What you see in the table are the densities of states near the Fermi level of 14 crystals of three elements, calculated with optB88-vdW using SIESTA 5.4.2. The crystal structures were relaxed beforehand with rev-vdW-DF2, and these calculations start from those structures. The mean atomic mass is just the formula's atomic masses averaged, so it is not an output of the calculations.

```
crystal   structure  mean atomic mass (u)  DOS within 0.2 eV of the Fermi level (states/eV per atom)
RuAsI         P-6m2                   101                                                      1.167
TaNbTe4       P-6m2                   131                                                      0.977
WSbI          P-6m2                   144                                                      0.927
WAsI          P-6m2                   129                                                      0.894
TaBiTe4       P-6m2                   150                                                      0.888
TiReTe4       P-6m2                   124                                                      0.700
NbSbI         P-6m2                   114                                                      0.618
VAsI          P-6m2                    84                                                      0.601
Ge2PbC         P3m1                    91                                                      0.452
NbPt2Se6      P-3m1                   106                                                      0.364
HgSbAs         C2/m                   132                                                      0.324
Ga2TeSe2       R-3m                    85                                                      0.295
HgSbAs         P3m1                   132                                                      0.280
HgSbAs          R3m                   132                                                      0.210
```

Sorting by density of states near the Fermi level tells you little about the mean atomic mass. The two don't follow each other in any obvious way in this set. If you scan the density of states near the Fermi level column, the top value belongs to RuAsI with 1.167 states/eV per atom and the bottom value to HgSbAs (R3m) with 0.210 states/eV per atom.